Table of mean nearest-neighbour distance, Debye temperature and Young's modulus for crystals of space group Fm-3m that contain fluorine

All values in the following table come from CHGNet 0.3.0 calculations in the chgnet package and give the mean nearest-neighbour distance, Debye temperature and Young's modulus of 7 crystals of space group Fm-3m that contain fluorine.

| crystal | mean nearest-neighbour distance (Å) | elastic Debye temperature (K) | Young's modulus (GPa) |
|---|---|---|---|
| Cs2NiF6 | 2.1220 | 113.5 | 9 |
| K2NiF6 | 2.0492 | 247.9 | 27 |
| K2NaRhF6 | 2.2342 | 277.0 | 39 |
| K2NaInF6 | 2.3148 | 288.1 | 42 |
| Na2NiF6 | 1.9933 | 288.4 | 35 |
| K2NaScF6 | 2.2570 | 324.0 | 43 |
| K2NaAlF6 | 2.1007 | 393.2 | 60 |

Of all the crystals in the table, K2NaAlF6 has the highest Debye temperature at 393.2 K, while Cs2NiF6 has the lowest at 113.5 K. On the whole, the Young's modulus follows the Debye temperature: where the Debye temperature is higher, the Young's modulus tends to be higher too. One exception to this is Na2NiF6, which has a higher Debye temperature than K2NaRhF6 (288.4 K against 277.0 K), yet its Young's modulus of 35 GPa is lower than the 39 GPa of K2NaRhF6. If we separate out the 3 crystals that contain nickel, their mean Debye temperature is 216.6 K, against 320.6 K for the remainder of the table.